The table lists the density and mean nearest-neighbour distance of 9 crystals of space group Pmmn, calculated with PBEsol in VASP 6.6.1. The mean atomic mass needed no calculation beyond the formula.

| crystal | density (g/cm³) | mean atomic mass (u) | mean nearest-neighbour distance (Å) |
|---|---|---|---|
| AlAg3 | 9.00 | 87.6 | 2.8047 |
| TaPt3 | 20.70 | 191.5 | 2.7657 |
| Cu3Ge | 8.92 | 65.8 | 2.5620 |
| PtSi | 12.93 | 111.6 | 2.4233 |
| MnCo | 9.40 | 56.9 | 2.3989 |
| V2SeS | 6.28 | 53.2 | 2.3479 |
| ZnSnO2 | 6.59 | 54.0 | 2.1394 |
| RbNaO2 | 3.37 | 35.1 | 2.0562 |
| Hf2GeSnO8 | 8.06 | 56.4 | 1.9735 |

The smallest mean nearest-neighbour distance in the table belonged to Hf2GeSnO8 (1.9735 Å), the largest to AlAg3 (2.8047 Å). On the whole, the mean atomic mass rose with the mean nearest-neighbour distance, though not in every case. This did not hold for V2SeS and Hf2GeSnO8. V2SeS had a larger mean nearest-neighbour distance (2.3479 Å, against 1.9735 Å for Hf2GeSnO8), and yet its mean atomic mass was lower: 53.2 u against 56.4 u.